### Properties of crystals of three elements: formation energy, density and volume per atom

Calculations with PET-OMat-S in UPET supplied the formation energy, density and volume per atom shown below for 8 crystals of three elements. Mean atomic masses are derived from the formulae, not from the calculations.

| crystal | mean atomic mass (u) | formation energy (eV/atom) | density (g/cm³) | volume per atom (Å³) |
|---|---|---|---|---|
| Hf2Ti3N5 (Immm) | 57 | −1.7779 | 8.994 | 10.54 |
| Ti5TaC6 (C2/m) | 41 | −0.8771 | 6.564 | 10.38 |
| SrCo2As2 (I4/mmm) | 71 | −0.6052 | 6.433 | 18.34 |
| TaPtSi2 (Pmn2_1) | 108 | −0.4148 | 11.197 | 16.02 |
| TiWSe5 (I4mm) | 90 | −0.1698 | 3.900 | 38.11 |
| In4Ni3Pt (R3) | 104 | −0.1586 | 10.293 | 16.75 |
| RbKBa6 (P-6m2) | 119 | 0.0970 | 2.867 | 68.67 |
| Ga3B2Sb5 (R3m) | 84 | 0.2202 | 5.566 | 25.05 |

On the whole, the volume per atom is smaller where the density is higher. One exception is TaPtSi2: its density of 11.197 g/cm³ is higher than the 6.564 g/cm³ of Ti5TaC6, but its volume per atom, 16.02 Å³, is larger than that of Ti5TaC6, 10.38 Å³. That TaPtSi2 is denser than Ti5TaC6 while having the larger volume per atom is explained entirely by the heavier average mass of its atoms, 108 u compared with 41 u. Density is mean atomic mass over volume per atom.